**Energy above the bulk and band gap across sheets that contain selenium**

The energy above the bulk and band gap in this table came from r2SCAN+D3(BJ) calculations run in GPAW 26.7.0, one for each of the 7 sheets that contain selenium.

```
crystal              form  energy above the bulk (J/m²)  band gap (eV)
Ga4In2Se3S3      2 layers                         0.266           1.93
Pt2Se3S      single layer                         0.425           1.63
Mo3TeSe5     single layer                         0.429           1.49
Bi2Sb2Te5Se  single layer                         0.301           0.93
BiSb3Se6     single layer                         0.315           0.86
VSe2             2 layers                         0.478           0.00
TiSe2            3 layers                         0.440           0.00
```

We saw energy above the bulk run against band gap in the main, so that a larger band gap usually went with a lower energy above the bulk. An exception we marked was Pt2Se3S. Its band gap of 1.63 eV was larger than the 0.93 eV of Bi2Sb2Te5Se, but its energy above the bulk of 0.425 J/m² came out higher than the 0.301 J/m² of Bi2Sb2Te5Se. We saw the same thing again with Mo3TeSe5 and BiSb3Se6. Of the two, Mo3TeSe5 had the larger band gap (1.49 eV versus 0.86 eV), and still it had the higher energy above the bulk, 0.429 J/m² versus 0.315 J/m².